Films that contain tellurium and their calculated surface energy and mean nearest-neighbour distance

The table below lists the surface energy and mean nearest-neighbour distance of 14 films that contain tellurium, which we calculate with PET-MAD-S 1.6 in UPET.

```
crystal,crystal structure,film,surface energy (J/m²),mean nearest-neighbour distance (Å)
TaTe4(100),P4/mcc,19.9 Å,0.05,2.892
Sn2Sb2Te4Se(010),Cm,6.1 Å,0.10,2.803
Ge2Sb2Te5(010),Cm,9.0 Å,0.21,2.794
HfSiTe4(110),Cmc2_1,11.4 Å,0.64,2.679
PdTe2(10-10),CdI2 type,10.6 Å,0.29,2.678
ZnCdTe2(11-20),R3m,4.4 Å,0.25,2.626
CdTe(110),zinc blende,11.7 Å,0.29,2.798
SnTe(110),rock salt,6.8 Å,0.49,3.095
MgCdTeS(11-20),P3m1,4.3 Å,0.28,2.489
Cd3HgTe3Se(11-20),R3m,4.5 Å,0.22,2.701
Mg2ZnHgTe4(11-20),R3m,4.6 Å,0.26,2.679
SnPbTeSe(11-20),R3m,8.7 Å,0.23,2.858
Ag2HgSiTe4(100),I-42m,6.3 Å,0.33,2.572
AlCuTe2(11-20),R-3m,8.0 Å,0.09,2.475
```

The mean nearest-neighbour distance is largest for SnTe(110), at 3.095 Å, and smallest for AlCuTe2(11-20), at 2.475 Å. The table shows no clear relation between the surface energy and the mean nearest-neighbour distance.